Calculated lattice parameter a and density of crystals of space group P3m1 that contain carbon

The table below lists the lattice parameter a and density of 11 crystals of space group P3m1 that contain carbon, calculated with r2SCAN in VASP.

| crystal | a (Å) | density (g/cm³) |
|---|---|---|
| Ru2Mo2P3C | 3.2176 | 7.854 |
| Hf3Cr3C4 | 3.1768 | 9.509 |
| TiSnPbC | 3.4667 | 7.557 |
| ZrSi3Ge3C | 3.8425 | 4.245 |
| TiWSiC3 | 3.1797 | 6.752 |
| SnGeSiC | 3.7151 | 5.200 |
| Si2Ge2SnC | 3.7922 | 4.697 |
| HfW2CN2 | 3.0661 | 15.035 |
| TiTa3C2 | 3.0979 | 12.453 |
| TaNb5CN5 | 3.1373 | 9.271 |
| ZrNbWC3 | 3.1906 | 9.764 |

On the whole, the lattice parameter a runs against the density: where the density is higher, the lattice parameter a is usually smaller. Compare Ru2Mo2P3C with TiWSiC3. The density is 7.854 g/cm³ for Ru2Mo2P3C and 6.752 g/cm³ for TiWSiC3, so it is higher for Ru2Mo2P3C, yet the lattice parameter a of Ru2Mo2P3C, 3.2176 Å, is larger than the 3.1797 Å of TiWSiC3. ZrSi3Ge3C shows the lowest density (4.245 g/cm³), and HfW2CN2 the highest (15.035 g/cm³).